## Computed maximum gap near the Fermi level and distance to the site's neighbours of point defects in crystals that contain copper

The following 7 point defects in crystals that contain copper were calculated with r2SCAN+D3(BJ). The program was the unnamed code. The table shows their maximum gap near the Fermi level and distance to the site's neighbours.

```
crystal,crystal structure,defect,max. gap near the Fermi level (eV),mean distance to neighbours (Å)
ZnCuAgSnTe4,I-4,"Ti-doped, cell of 32 atoms",0.27,2.63
Cu2ZnSnS4,I-4,"As-doped, cell of 32 atoms",0.29,2.51
In3CuP2Te2,P-4m2,"Ge-doped, cell of 32 atoms",0.43,2.57
Ga3InCu4O8,P2/m,"Hg-doped, cell of 32 atoms",0.45,2.15
GaCuSe2,I-42d,"O-doped, cell of 40 atoms",0.58,2.25
InCuO2,R-3m,6.25% S,0.70,1.98
CuBS2,I-42d,"Ag-doped, cell of 40 atoms",1.95,2.41
```

Of all entries, Ti-doped ZnCuAgSnTe4 has the largest distance to the site's neighbours (2.63 Å). At the other end stands InCuO2 with 6.25% S, with 1.98 Å. Crystals with a larger distance to the site's neighbours tend to have a smaller maximum gap near the Fermi level. The rule is not strict. Ag-doped CuBS2 is an exception. Its distance to the site's neighbours is larger than that of Hg-doped Ga3InCu4O8 (2.41 Å against 2.15 Å). Yet its maximum gap near the Fermi level, 1.95 eV, is larger than that of Hg-doped Ga3InCu4O8, 0.45 eV. We may divide the table into two groups. The 3 crystals that contain indium have a mean distance to the site's neighbours of 2.23 Å. The others have one of 2.45 Å.